## Calculated Young's modulus and transverse speed of sound of crystals that contain nitrogen

The table below lists Young's modulus and transverse speed of sound for 8 crystals that contain nitrogen, all calculated with MACE-MPA-0 in MACE.

| crystal | Young's modulus (GPa) | transverse speed of sound (km/s) |
|---|---|---|
| ZrHfTi2NbN5 (Imm2) | 310.9 | 3.9 |
| Y3ScGaInN6 (Cm) | 156.7 | 3.2 |
| TaGaN2 (P3m1) | 137.9 | 2.3 |
| Li2SnN2 (P-3m1) | 167.8 | 3.7 |
| InN (zinc blende) | 123.4 | 2.7 |
| YAl4N5 (C2/m) | 249.6 | 4.8 |
| HfTi2N2O (I4mm) | 266.1 | 3.5 |
| YAl3P3N (Cm) | 66.3 | 2.9 |

The transverse speed of sound ranges from 2.3 km/s for TaGaN2 to 4.8 km/s for YAl4N5. The Young's modulus and the transverse speed of sound mostly rise together in this table. Compared with YAl3P3N, TaGaN2 has a higher Young's modulus, 137.9 GPa against 66.3 GPa. Even so, its transverse speed of sound of 2.3 km/s is lower than that of YAl3P3N, 2.9 km/s.